# Crystals of space group P-3m1 that contain selenium and their minimum direct gaps

Listed here are 10 crystals of space group P-3m1 that contain selenium with their minimum direct gaps. The values come from calculations with rev-vdW-DF2, run in Quantum ESPRESSO 7.5. The mean atomic mass is not a calculated result. It follows from the chemical formula.

```
crystal      minimum direct gap (eV)  mean atomic mass (u)
GeBi2Sb2Se7                     0.16                   107
In2SeS                          0.42                    85
Bi4Sb2Se3                       0.44                   146
Sn5Se6S4                        0.61                    80
WMoTeSe3                        1.12                   107
ZrSeS                           1.16                    67
Mg2Al2Se5                       1.21                    55
MoTeSe                          1.24                   101
Al2TeSe                         1.36                    65
BeSe                            4.11                    44
```

In this set the minimum direct gap is largest for BeSe (4.11 eV) and smallest for GeBi2Sb2Se7 (0.16 eV). The minimum direct gap and the mean atomic mass mostly move in opposite directions in this table. Compared with In2SeS, WMoTeSe3 has a larger minimum direct gap, 1.12 eV against 0.42 eV. Even so, its mean atomic mass of 107 u is higher than that of In2SeS, 85 u. Likewise, MoTeSe has a larger minimum direct gap than Sn5Se6S4 (1.24 eV compared with 0.61 eV), while its mean atomic mass is higher, at 101 u against 80 u.